Comparing elastic constant C11, density and longitudinal speed of sound across crystals that contain cobalt

To get a feel for how such data can be read, we start from a table of 8 crystals that contain cobalt. Their elastic constant C11, density and longitudinal speed of sound were calculated with MACE-MPA-0 in MACE 0.3.16.

```json
[
  {"crystal": "Al2FeCo", "structure": "Heusler", "C11 (GPa)": 297.6, "density (g/cm³)": 6.036, "longitudinal speed of sound (km/s)": 7.509},
  {"crystal": "Co3Mo", "structure": "Cu3Au type", "C11 (GPa)": 347.8, "density (g/cm³)": 9.829, "longitudinal speed of sound (km/s)": 6.208},
  {"crystal": "TiAl3Co2", "structure": "P-3m1", "C11 (GPa)": 187.4, "density (g/cm³)": 4.990, "longitudinal speed of sound (km/s)": 5.823},
  {"crystal": "CoNi2Cu", "structure": "P3m1", "C11 (GPa)": 307.1, "density (g/cm³)": 8.947, "longitudinal speed of sound (km/s)": 5.576},
  {"crystal": "Co3Pd3Si2Ge", "structure": "P-6", "C11 (GPa)": 253.3, "density (g/cm³)": 8.914, "longitudinal speed of sound (km/s)": 5.484},
  {"crystal": "CoNiMo", "structure": "I4mm", "C11 (GPa)": 314.4, "density (g/cm³)": 9.455, "longitudinal speed of sound (km/s)": 5.393},
  {"crystal": "TaCoSi2Ge2", "structure": "R3m", "C11 (GPa)": 181.2, "density (g/cm³)": 7.868, "longitudinal speed of sound (km/s)": 5.250},
  {"crystal": "BaFeCoAs2", "structure": "I-4m2", "C11 (GPa)": 143.1, "density (g/cm³)": 6.752, "longitudinal speed of sound (km/s)": 4.434}
]
```

The elastic constant C11 and the density generally go up together here: where the elastic constant C11 is higher, the density is usually higher too. Not every pair follows the trend, however. Al2FeCo has a higher elastic constant C11 than TaCoSi2Ge2, with 297.6 GPa compared with 181.2 GPa, but its density of 6.036 g/cm³ is lower than the 7.868 g/cm³ of TaCoSi2Ge2. A second exception comes from TiAl3Co2 and BaFeCoAs2. Of the two, TiAl3Co2 has the higher elastic constant C11, 187.4 GPa against 143.1 GPa, yet its density of 4.990 g/cm³ is lower than the 6.752 g/cm³ of BaFeCoAs2.